## Change in volume per atom, distance to the site's neighbours, gap between filled and empty levels and maximum atomic spin moment across point defects in crystals that contain tantalum

Below are 9 point defects in crystals that contain tantalum with their change in volume per atom, distance to the site's neighbours, gap between filled and empty levels and maximum atomic spin moment, all computed at the r2SCAN level using the unnamed code.

| crystal | crystal structure | defect | change in volume (%) | mean distance to neighbours (Å) | gap between filled and empty levels (eV) | max. spin moment of an atom (μB) |
|---|---|---|---|---|---|---|
| Ba3SrTa2O9 | P6_3/m | Cl-doped, cell of 30 atoms | 2.5 | 3.0640 | 0.692 | 0.2 |
| Ba2LaTaO6 | R-3 | P-doped, cell of 30 atoms | 3.9 | 2.5788 | 0.261 | 0.5 |
| Ta3S5 | P1 | 10% Cl | 1.8 | 2.5407 | 0.000 | 0.6 |
| YScTa2O8 | P2 | 12.5% F | 0.3 | 2.2316 | 0.366 | 0.1 |
| ScTaO4 | P2/c | C-doped, cell of 24 atoms | 2.1 | 2.1878 | 1.401 | 1.1 |
| Sr4TaAlO8 | C2/m | 12.5% N | 1.5 | 2.0650 | 1.259 | 0.6 |
| Ta3VO10 | Amm2 | Hf-doped, cell of 42 atoms | 2.3 | 2.0098 | 0.535 | 0.2 |
| Ta2O5 | Cmmm | 12.5% Pd | -0.6 | 1.9634 | 0.000 | 0.3 |
| YTaO4 | C2/c | 25% Mo | -0.1 | 1.8742 | 0.691 | 0.5 |

In this set, the distance to the site's neighbours is largest for Cl-doped Ba3SrTa2O9 (3.0640 Å) and smallest for YTaO4 with 25% Mo (1.8742 Å). On the whole, entries whose distance to the site's neighbours is larger also show a larger change in volume per atom. Despite a distance to the site's neighbours of 2.2316 Å, larger than the 2.0098 Å of Hf-doped Ta3VO10, YScTa2O8 with 12.5% F has a change in volume per atom of 0.3 %, which is smaller than the 2.3 % of Hf-doped Ta3VO10. Compare P-doped Ba2LaTaO6 and Ta3S5 with 10% Cl. Their distances to the site's neighbours are close, 2.5788 Å and 2.5407 Å, yet their changes in volume per atom are 3.9 % and 1.8 %.